## Crystals that contain thallium: formation energy and volume per atom

Below are formation energy and volume per atom for 8 crystals that contain thallium, as obtained from calculations with PBE in VASP 6.6.1. Mean atomic mass is given for reference and is fixed by the formula of each crystal.

| crystal | structure | formation energy (eV/atom) | mean atomic mass (u) | volume per atom (Å³) |
|---|---|---|---|---|
| YTlPdO4 | I4mm | -1.465 | 66.24 | 13.47 |
| InTlAsI | Fmmm | -0.196 | 130.26 | 33.64 |
| Cs3TlPb4Br12 | Pm | -1.307 | 119.54 | 39.48 |
| Sc6Ga8Tl8Ni7 | Fm-3m | -0.197 | 99.08 | 18.18 |
| InTlCu2Se4 | I-4 | -0.338 | 95.27 | 26.10 |
| Tl3Au | Pm-3n | 0.057 | 202.53 | 28.08 |
| TaNbTl6O8 | Amm2 | -1.581 | 101.76 | 21.36 |
| PrTl4CoRh | Pnma | 0.004 | 160.04 | 22.73 |

Crystals with a higher formation energy tend to have a higher mean atomic mass as well. Compared with Cs3TlPb4Br12, Sc6Ga8Tl8Ni7 has a higher formation energy (-0.197 eV/atom against -1.307 eV/atom) but a lower mean atomic mass (99.08 u against 119.54 u), contrary to the tendency.